## Density, elastic constant C33, volume per atom and elastic constant C13 calculated for crystals that contain germanium

The table lists the density, elastic constant C33, volume per atom and elastic constant C13 of 13 crystals that contain germanium, calculated with MACE-MPA-0 in MACE 0.3.16. Some of these crystals exist only on paper, and calculations of this kind do not show which of them can be made.

| crystal | density (g/cm³) | C33 (GPa) | volume per atom (Å³) | C13 (GPa) |
|---|---|---|---|---|
| LaNbSiGeO8 (I-4m2) | 4.97 | 440.0 | 12.8 | 105.7 |
| LaNbGe2O8 (I-4m2) | 5.33 | 393.4 | 13.1 | 120.6 |
| GaIr3Ge2 (P6/mmm) | 12.80 | 335.5 | 17.1 | 109.1 |
| CoWSi2Ge2 (P4/mmm) | 9.05 | 305.3 | 13.6 | 101.1 |
| Fe3MoGe4 (R3) | 8.48 | 196.2 | 13.6 | 73.4 |
| KAlGeO4 (P6_3) | 2.99 | 159.8 | 16.1 | 25.8 |
| Zn2GeO3 (P3m1) | 4.99 | 117.6 | 13.9 | 45.2 |
| MgCd2GeO4 (P3m1) | 5.33 | 110.1 | 15.0 | 47.3 |
| SiGe3Sn6 (R3m) | 5.29 | 84.7 | 30.1 | 34.8 |
| Ge4SnSe5 (R-3m) | 5.66 | 80.9 | 23.6 | 48.6 |
| MgHgGe2As4 (I-4) | 5.33 | 58.5 | 26.1 | 43.6 |
| GeSnTeS (R3m) | 5.31 | 38.9 | 27.4 | 25.7 |
| GeTe (R3m) | 5.82 | 32.2 | 28.6 | 20.4 |

Of the crystals listed, LaNbGe2O8 has the highest elastic constant C13 (120.6 GPa) and GeTe the lowest (20.4 GPa). Crystals with a higher elastic constant C13 mostly have a higher elastic constant C33 as well. Ge4SnSe5 does not follow this tendency: its elastic constant C13 is higher than that of KAlGeO4 (48.6 GPa compared with 25.8 GPa), yet its elastic constant C33 is lower (80.9 GPa compared with 159.8 GPa). Averaged over the 3 crystals that contain tin, the elastic constant C13 is 36.4 GPa, compared with 69.2 GPa for the rest.